Crystals of two elements: calculated mean nearest-neighbour distance and density

For 11 crystals of two elements, we calculated the mean nearest-neighbour distance and density with PBE, using VASP 6.6.1, and the results are collected in the table below. No calculation is needed for the mean atomic mass, which follows from the formula of each crystal.

| crystal | mean atomic mass (u) | mean nearest-neighbour distance (Å) | density (g/cm³) |
|---|---|---|---|
| CaC2 (C2/c) | 21.4 | 1.6967 | 2.177 |
| CoGe (Pnma) | 65.8 | 2.3467 | 8.249 |
| FeSe (wurtzite) | 67.4 | 2.4173 | 5.083 |
| Co2Rh (P-6m2) | 73.6 | 2.5180 | 9.987 |
| CrMo3 (Fm-3m) | 85.0 | 2.6800 | 9.521 |
| AlPd3 (Cu3Au type) | 86.6 | 2.7603 | 9.665 |
| HgS (P3_121) | 116.3 | 2.6797 | 8.718 |
| PrCd3 (R-3m) | 119.5 | 3.1806 | 7.944 |
| NiPt (CsCl type) | 126.9 | 2.5850 | 15.846 |
| AlPt3 (Cu3Au type) | 153.1 | 2.7696 | 16.918 |
| PtIr (C2/m) | 193.7 | 2.7073 | 21.356 |

As a rule, though not without exceptions, a larger mean nearest-neighbour distance goes along with a higher mean atomic mass in this set. The trend does not hold for AlPd3 and NiPt. Although the mean nearest-neighbour distance of AlPd3, 2.7603 Å, is larger than that of NiPt, 2.5850 Å, its mean atomic mass is lower, at 86.6 u against 126.9 u. The comparison of PrCd3 with PtIr departs from the tendency as well, since PrCd3 has the larger mean nearest-neighbour distance, 3.1806 Å compared with 2.7073 Å, while its mean atomic mass is lower, at 119.5 u against 193.7 u. Of all the entries, PrCd3 reaches the largest mean nearest-neighbour distance, 3.1806 Å, whereas CaC2 shows the smallest, 1.6967 Å.